**Values of elastic constant C11 and shear modulus in a set of crystals that contain indium**

All entries in the table come from MACE-MPA-0 calculations in MACE and give the elastic constant C11 and shear modulus of 11 crystals that contain indium.

```
crystal     structure  C11 (GPa)  shear modulus (GPa)
InAlN2         P4/mmm     395.69                124.9
YSc2InN4         P4mm     358.34                115.6
InCo4Ni2Sb       R-3m     279.92                 32.6
ScGa2InO6       P-3m1     256.55                 74.5
GaInO3            R3m     245.37                 66.8
InCoNi           P3m1     144.42                 33.2
ScAl2InS6          R3     136.14                 34.1
AlInS3            R32     129.94                 29.8
In5As2P2N         R3m     102.58                 24.1
GaInS3            R3c      97.21                 10.8
CsInS2         I4/mcm      34.40                 11.1
```

InAlN2 has the highest shear modulus (124.9 GPa) and GaInS3 the lowest shear modulus (10.8 GPa). Crystals with a higher shear modulus tend to have a higher elastic constant C11 as well. GaInO3 runs against this trend: its shear modulus is higher than that of InCo4Ni2Sb (66.8 GPa against 32.6 GPa), yet its elastic constant C11 is lower (245.37 GPa against 279.92 GPa). Grouping the crystals by whether they contain nitrogen gives a mean shear modulus of 88.2 GPa for the 3 that do and 36.6 GPa for the others.